## Calculated change in volume per atom and distance to the site's neighbours for point defects in crystals that contain zinc

The table lists the change in volume per atom and distance to the site's neighbours of 9 point defects in crystals that contain zinc, all calculated with PBEsol in VASP.

```
crystal   crystal structure                                                                 defect  change in volume (%)  mean distance to neighbours (Å)
Zn3CdS4                P3m1                                                               12.5% Bi                   5.3                             2.70
Mg4Zn3O7               R-3m                                                               16.7% In                   3.1                             2.41
Mg2Zn3O5              I-4m2                                                                  10% F                   3.0                             2.13
ZnTe            zinc blende                                             Zr-doped, cell of 32 atoms                   2.3                             2.80
ZnCdO2                 P3m1                                              F-doped, cell of 36 atoms                   1.7                             2.31
CaZn2P2               P-3m1                                             Se-doped, cell of 30 atoms                   1.7                             2.63
ZnSe               wurtzite  Sb-doped, +0.75% biaxial strain in the (0001) plane, cell of 36 atoms                   1.0                             2.56
ZnCuS2                 P3m1                          25% P, +2% biaxial strain in the (0001) plane                   0.3                             2.33
ZnAlPt6              P4/mmm                                             Ga-doped, cell of 32 atoms                   0.2                             2.74
```

Knowing the change in volume per atom here tells you little about the distance to the site's neighbours.